# Calculated elastic constant C11 and mean nearest-neighbour distance for crystals of space group P4/nmm

The workflow computed elastic constant C11 and mean nearest-neighbour distance for 9 crystals of space group P4/nmm. It used LDA as the method and GPAW as the program. The results are collected in the following table.

| crystal | C11 (GPa) | mean nearest-neighbour distance (Å) |
|---|---|---|
| CsLiSe | 46 | 2.91 |
| BaClF | 86 | 2.77 |
| PbClF | 97 | 2.66 |
| SrClF | 106 | 2.63 |
| NaCuSe | 105 | 2.63 |
| TiSiSe | 264 | 2.55 |
| NaCuS | 123 | 2.52 |
| CaZnSbF | 132 | 2.50 |
| CaClF | 123 | 2.49 |

The mean nearest-neighbour distance ranges from 2.49 Å for CaClF to 2.91 Å for CsLiSe. Sorting by mean nearest-neighbour distance gives a rough picture of the elastic constant C11. Crystals with a larger mean nearest-neighbour distance mostly have a lower elastic constant C11. TiSiSe and CaClF are an example of an exception. Although the mean nearest-neighbour distance of TiSiSe is larger, at 2.55 Å against 2.49 Å, its elastic constant C11 is higher, at 264 GPa against 123 GPa. Going down the group in the series CaClF 2.49 Å, SrClF 2.63 Å, BaClF 2.77 Å, the mean nearest-neighbour distance increases at every step.